The table below lists the distance to the site's neighbours, change in volume per atom and maximum gap near the Fermi level of 6 point defects in crystals that contain tellurium, which I calculated with LDA in the unnamed code.

```
crystal        crystal structure                                                               defect  mean distance to neighbours (Å)  change in volume (%)  max. gap near the Fermi level (eV)
Zn3BeCd4Te8                   Pm                                           Cu-doped, cell of 32 atoms                           2.5293                  -1.2                                 0.9
TaAu3Te2S2                  Cmm2  Sb-doped, −0.8% biaxial strain in the (010) plane, cell of 32 atoms                           2.6729                   0.2                                 0.6
Be2Cd2HgTe5                  R3m                                           Cl-doped, cell of 30 atoms                           2.7904                  -2.5                                 0.7
Mg2ZnCd2HgTe6                 C2                                                               25% In                           2.8650                   1.5                                 0.7
Mg5CdTe6                      C2                                           Sb-doped, cell of 36 atoms                           3.0129                   1.2                                 0.4
PbTe                   rock salt                                           Sb-doped, cell of 32 atoms                           3.1121                  -0.9                                 0.4
```

In general, the distance to the site's neighbours is smaller where the maximum gap near the Fermi level is larger, though not in every case. For Mg2ZnCd2HgTe6 with 25% In and Sb-doped TaAu3Te2S2, the trend is reversed: Mg2ZnCd2HgTe6 with 25% In has the larger maximum gap near the Fermi level of the two (0.7 eV and 0.6 eV), but the distance to the site's neighbours of Mg2ZnCd2HgTe6 with 25% In (2.8650 Å) is larger than that of Sb-doped TaAu3Te2S2 (2.6729 Å).